In the table below, 6 crystals of space group Pm-3m that contain fluorine are listed together with their formation energy and minimum direct gap, which were calculated with PBEsol using Quantum ESPRESSO.

```
crystal  formation energy (eV/atom)  minimum direct gap (eV)
Ca3NF3                      -2.8892                      2.2
Ca3PF3                      -2.6503                      2.2
Mg3NF3                      -2.5990                      3.7
Na4H3F                      -0.8370                      4.6
Li3OF                       -2.1266                      5.5
Be3NF3                      -2.1505                      6.5
```

Na4H3F is found to have the highest formation energy in the table (-0.8370 eV/atom), while Ca3NF3 has the lowest (-2.8892 eV/atom). As a rule, the crystals with the larger minimum direct gap are also those with the higher formation energy.

This does not hold for Be3NF3 and Na4H3F. The minimum direct gap of Be3NF3 is larger (6.5 eV against 4.6 eV), but its formation energy is lower (-2.1505 eV/atom against -0.8370 eV/atom). A mean formation energy of -2.5462 eV/atom is found for the 3 crystals that contain nitrogen, compared with -1.8713 eV/atom for the rest.